A table of crystals that contain oxygen with their bulk modulus and minimum optical phonon frequency

For this exercise, the bulk modulus and minimum optical phonon frequency of 10 crystals that contain oxygen were calculated with PBEsol, using the unnamed code, and collected in the table below.

```
crystal             bulk modulus (GPa)  min. optical phonon at Γ (cm⁻¹)
Ce3TiO8 (C2/m)                     200                             -284
Sr2HfTaO6 (P4/mmm)                 184                             -132
BaSn2PbO6 (P4/mmm)                 157                              -83
ZrTiO4 (Pmc2_1)                     42                               33
Lu3NbO7 (Pnma)                     146                               41
TiSnO3 (P2_1/m)                     44                               47
Li2VAlO4 (Pmmn)                    121                              101
NaHf2BiO6 (R3)                     123                              105
Y2ZnNiO6 (R-3)                     161                              119
Sc2GaInO6 (R3)                     185                              151
```

In this set, the minimum optical phonon frequency ranged from -284 cm⁻¹ for Ce3TiO8 to 151 cm⁻¹ for Sc2GaInO6. Comparing the columns for bulk modulus and minimum optical phonon frequency revealed no clear tendency in either direction. In the table of phonon frequencies, a negative value stood for an imaginary frequency, which meant that the structure was not stable in this form.